Results for crystals of two elements: Drude plasma energy and volume per atom

The following table gives the Drude plasma energy and volume per atom of 11 crystals of two elements. Every value in it was calculated with r2SCAN in the unnamed plane-wave code.

```
crystal   structure  Drude plasma energy (eV)  volume per atom (Å³)
ZrH        P4_2/mmc                       3.9                 13.11
RhRu           P3m1                       7.8                 13.63
ZrRu3    Cu3Au type                       7.5                 15.23
Ta2Ru        I4/mmm                       5.7                 16.47
Nb2Mo3       I4/mmm                       7.2                 16.48
CuPt3        P4/mmm                       7.2                 14.38
Ta3Cu2       I4/mmm                       4.6                 15.57
LuPt3    Cu3Au type                       5.0                 16.64
ZnAu3          Cmmm                       7.7                 16.81
AgPt3        I4/mmm                       5.2                 15.64
Zr3Al    Cu3Au type                       3.8                 20.95
```

At one end of the range in volume per atom stands Zr3Al with 20.95 Å³, at the other ZrH with 13.11 Å³. I can make out no clear relation between volume per atom and Drude plasma energy in this table. For Nb2Mo3 and LuPt3 the volume per atom is nearly the same, 16.48 Å³ and 16.64 Å³, whereas the Drude plasma energy is clearly different, 7.2 eV and 5.0 eV.